The ionisation energy, minimum direct gap and electron affinity given here for 12 films that contain oxygen are calculated values, obtained with optB88-vdW in SIESTA. Relaxation of the crystal structures had been carried out with PBEsol before these calculations.

| crystal | crystal structure | film | ionisation energy (eV) | minimum direct gap (eV) | electron affinity (eV) |
|---|---|---|---|---|---|
| Y2O3(001) | P-42_1c | 11.7 Å | 4.09 | 2.85 | 1.442 |
| Al2O3(0001) | – | 9 Å, Al at the surface | 7.01 | 5.09 | 1.934 |
| YAlO3(11-20) | R-3c | 5.3 Å | 6.50 | 4.15 | 2.360 |
| LaNbO4(001) | I4_1/a | 5.8 Å | 6.74 | 4.11 | 2.627 |
| LiNbO3(0001) | R-3 | 4.7 Å | 6.79 | 4.02 | 2.773 |
| ZrGeO4(001) | I4_1/a | 7.9 Å | 7.62 | 3.81 | 3.813 |
| AlGaO3(10-11) | R-3 | 4.0 Å | 6.49 | 2.72 | 3.850 |
| TlSn2SbO6(010) | Amm2 | 8.6 Å | 5.37 | 1.58 | 3.877 |
| Ta2O5(110) | Cmmm | 11.1 Å | 6.49 | 2.69 | 4.210 |
| TaGaO4(110) | I4_1/amd | 9.1 Å | 7.75 | 3.36 | 4.394 |
| InAgO2(11-20) | R-3m | 4.9 Å | 5.29 | 0.69 | 4.606 |
| TiMoN2O2(001) | C2/m | 18.9 Å | 6.49 | 1.53 | 5.202 |

The ionisation energy ranges from 4.09 eV for Y2O3(001) to 7.75 eV for TaGaO4(110). As a rule, crystals whose minimum direct gap is larger also have a higher ionisation energy. The tendency is not followed by Y2O3(001) and TiMoN2O2(001). Although the minimum direct gap of Y2O3(001) is larger (2.85 eV against 1.53 eV), its ionisation energy is lower than that of TiMoN2O2(001) (4.09 eV against 6.49 eV).